The volume per atom and effective hole mass of 12 crystals that contain silicon were calculated with r2SCAN, using VASP 6.6.1, and are given in the table. Mean atomic mass is taken from the formula alone.

```
crystal      structure  volume per atom (Å³)  hole mass (mₑ)  mean atomic mass (u)
TiSi2GeO8         Immm                 8.843           1.468                 25.39
SiGeO4          P222_1                15.347           5.130                 27.45
Si2GeSnO8         P3m1                20.425           2.195                 31.29
ZrSi3GeSnN8        R3m                10.304           0.507                 34.21
SrHfSi3O9        P-6c2                13.584           2.831                 35.31
Si11Ge3           Imm2                20.652           0.198                 37.63
Si5Ge2SnC4          R3                14.346           0.396                 37.70
Si2GePbO8           P3                18.157           3.028                 38.67
Si3Ge             P3m1                20.736           0.214                 39.22
Si3Ge2            C2/m                21.073           0.174                 45.90
Si5Ge7              R3                21.552           0.165                 54.07
ZnAg2SiS4        I-42m                20.725           1.091                 54.68
```

The volume per atom of Si5Ge7, 21.552 Å³, is the largest in the table. That of TiSi2GeO8, 8.843 Å³, is the smallest. On the whole, mean atomic mass follows volume per atom: the larger the volume per atom, the higher the mean atomic mass, with exceptions.

Si2GeSnO8 and Si5Ge2SnC4 go against this: Si2GeSnO8 has the larger volume per atom (20.425 Å³ against 14.346 Å³) but the lower mean atomic mass (31.29 u against 37.70 u). Si3Ge and ZnAg2SiS4 have nearly equal volume per atom (20.736 Å³, 20.725 Å³) but clearly different mean atomic mass (39.22 u, 54.68 u).